Results for elemental crystals: volume per atom and density

Listed here are volume per atom and density for 15 elemental crystals. The values were obtained from calculations with PBE+D3(BJ) in VASP 6.6.1.

| crystal | structure | volume per atom (Å³) | density (g/cm³) |
|---|---|---|---|
| Te | Fmmm | 32.95 | 6.43 |
| Zr | hcp | 22.56 | 6.71 |
| Sn | diamond | 35.47 | 5.56 |
| I | C2/m | 39.81 | 5.29 |
| Na | bcc | 33.93 | 1.12 |
| Si | bcc | 13.90 | 3.36 |
| Mg | fcc | 21.81 | 1.85 |
| Ga | diamond | 24.28 | 4.77 |
| B | P6/mmm | 7.43 | 2.42 |
| Si | diamond | 19.90 | 2.34 |
| Hg | C2/m | 25.63 | 13.00 |
| Tc | fcc | 14.13 | 11.40 |
| B | fcc | 5.73 | 3.13 |
| Nb | hcp | 17.91 | 8.61 |
| Rb | fcc | 86.07 | 1.65 |

No clear relation between the volume per atom and the density is seen in this table. The density follows from the mean atomic mass (in u) divided by the volume per atom (in Å³). Multiplication by 1.6605 converts the result to g/cm³. A similar volume per atom, 13.90 Å³ for Si (bcc) and 14.13 Å³ for Tc, is accompanied by a clearly different density: 3.36 g/cm³ and 11.40 g/cm³ respectively.